Below are 14 films with (010) faces with their work function, surface energy and density of states near the Fermi level. The values come from r2SCAN calculations run in GPAW 26.7.0.

```
crystal          crystal structure    film  work function (eV)  surface energy (J/m²)  DOS within 0.2 eV of the Fermi level (states/eV per atom)
HfWO4(010)                    Cmmm   6.9 Å                3.20                    0.9                                                        0.4
Ta2W2Mo(010)                    Cm   9.0 Å                4.73                    3.1                                                        0.7
TaNb3O8(010)                  Cmmm   7.0 Å                3.79                    1.1                                                        0.5
TiSiGe(010)                   Fdd2   4.3 Å                4.20                    1.6                                                        0.7
CoPtSiGe(010)               Pmc2_1   6.0 Å                4.57                    1.9                                                        0.5
ReW3(010)                     Immm   4.4 Å                4.63                    3.1                                                        0.7
TaNbP2(010)                   Pmm2  11.6 Å                4.68                    2.8                                                        0.4
TiSi(010)                     Cmmm   4.1 Å                3.59                    1.1                                                        0.4
TiAl2(010)                    Pmmn   9.4 Å                3.98                    1.6                                                        0.8
TiAl2CoNi2(010)               Amm2   8.1 Å                4.61                    2.0                                                        0.7
TiTaAl2C4(010)                C2/m   7.7 Å                4.79                    2.9                                                        0.3
MoSiGe(010)                   Fdd2   6.6 Å                4.26                    1.6                                                        0.5
NiPtSi2(010)                Pmc2_1  17.3 Å                4.68                    2.1                                                        0.4
Ti3CN2(010)                   Cmmm  19.1 Å                3.32                    1.7                                                        0.3
```

- There is a broad trend in the table. A larger work function tends to go with a higher surface energy, though not in every case.
- Compare TaNb3O8(010) with Ti3CN2(010). With 3.79 eV against 3.32 eV, TaNb3O8(010) has the larger work function. Its surface energy, however, is lower, at 1.1 J/m² against 1.7 J/m².
- The work function of ReW3(010) is 4.63 eV, close to the 4.68 eV of NiPtSi2(010). The surface energy, however, is 3.1 J/m² for ReW3(010) and 2.1 J/m² for NiPtSi2(010).